For 9 crystals of space group P-62m, the density and formation energy were calculated in VASP 6.6.1 at the PBE level and are listed below. The column for mean atomic mass follows from each formula and is not an output of the calculations.

| crystal | mean atomic mass (u) | density (g/cm³) | formation energy (eV/atom) |
|---|---|---|---|
| LaNiAg | 101.8 | 7.961 | -0.29 |
| Ba2NaLiAs2 | 75.7 | 4.252 | -0.90 |
| YGaSn | 92.4 | 6.468 | -0.53 |
| Ti12Si4BC | 39.4 | 4.527 | -0.66 |
| Hf3Bi2S3 | 131.2 | 8.942 | -0.79 |
| Ti6Sn2B | 59.5 | 5.812 | -0.42 |
| NbRuC | 68.7 | 9.606 | 0.01 |
| TiCoGe | 59.8 | 7.207 | -0.59 |
| NiPdAs | 80.0 | 9.331 | -0.18 |

- The highest formation energy in the table belongs to NbRuC (0.01 eV/atom), the lowest to Ba2NaLiAs2 (-0.90 eV/atom).
- Where formation energy is higher, density is usually higher too.
- Compare Ti6Sn2B with Hf3Bi2S3. The formation energy of Ti6Sn2B is higher (-0.42 eV/atom against -0.79 eV/atom), yet its density (5.812 g/cm³) is lower than that of Hf3Bi2S3 (8.942 g/cm³).